### Calculated values of lattice parameter a, bulk modulus and elastic constant C33 for crystals of space group P4_2/mmc

Calculations with PBE, carried out in VASP, gave the lattice parameter a, bulk modulus and elastic constant C33 of 8 crystals of space group P4_2/mmc shown in the table.

```
crystal,a (Å),bulk modulus (GPa),C33 (GPa)
PdO,3.090,157.61,305.38
NiCu2O3,2.905,155.06,351.50
PdS,3.540,99.77,217.05
SrAgN,4.100,68.09,90.31
LiPbN,3.865,59.93,108.92
SrLiN,3.931,54.51,107.19
SrInN,4.346,50.55,71.31
SrHgN,4.350,49.82,75.44
```

On the whole, the lattice parameter a and the bulk modulus moved in opposite directions: crystals whose lattice parameter a was larger mostly had a lower bulk modulus. An exception was PdO, whose lattice parameter a of 3.090 Å exceeded the 2.905 Å of NiCu2O3, while its bulk modulus of 157.61 GPa was higher than the 155.06 GPa of NiCu2O3. Of the crystals in the table, PdO had the highest bulk modulus (157.61 GPa) and SrHgN the lowest bulk modulus (49.82 GPa). Grouping the crystals showed that the 5 that contain nitrogen had an average bulk modulus of 56.58 GPa, while the remaining ones had an average of 137.48 GPa.